Results for crystals of space group R-3m: Poisson's ratio and elastic constant C33

Calculations with rev-vdW-DF2, carried out in CP2K, provide the Poisson's ratio and elastic constant C33 of the 14 crystals of space group R-3m listed below. It should be kept in mind that the mean atomic mass follows from the composition and was not calculated.

| crystal | Poisson's ratio | mean atomic mass (u) | C33 (GPa) |
|---|---|---|---|
| Sc2Te2Se | 0.2376 | 84.8 | 43.55 |
| SrHfN2 | 0.1991 | 73.5 | 353.61 |
| ScGaN2 | 0.2943 | 35.7 | 406.10 |
| YAlN2 | 0.2958 | 36.0 | 406.75 |
| Ge2SeS | 0.1983 | 64.1 | 101.68 |
| CsSr4 | 0.2568 | 96.7 | 21.49 |
| SrZrN2 | 0.2054 | 51.7 | 331.57 |
| Ga2Te2Se | 0.3661 | 94.7 | 45.44 |
| Bi2TeS2 | 0.2558 | 121.9 | 44.46 |
| MgAl | 0.2844 | 25.6 | 94.31 |
| CdI2 | 0.2801 | 122.1 | 20.41 |
| CdCl2 | 0.2921 | 61.1 | 22.83 |
| Hf3TiTe8 | 0.2845 | 133.7 | 37.21 |
| CdBr2 | 0.2919 | 90.7 | 23.68 |

Of the crystals in the table, YAlN2 has the highest elastic constant C33, at 406.75 GPa, and CdI2 has the lowest, at 20.41 GPa. The elastic constant C33 tends to decrease as the mean atomic mass increases. Crystals whose mean atomic mass is higher mostly show a lower elastic constant C33. One exception is Ga2Te2Se, compared with CdCl2. Although the mean atomic mass of Ga2Te2Se is higher (94.7 u against 61.1 u), its elastic constant C33 (45.44 GPa) is higher than that of CdCl2 (22.83 GPa). Where only one element changes, moving down a group of the periodic table, the elastic constant C33 does not change in one direction throughout: CdCl2 22.83 GPa, CdBr2 23.68 GPa, CdI2 20.41 GPa.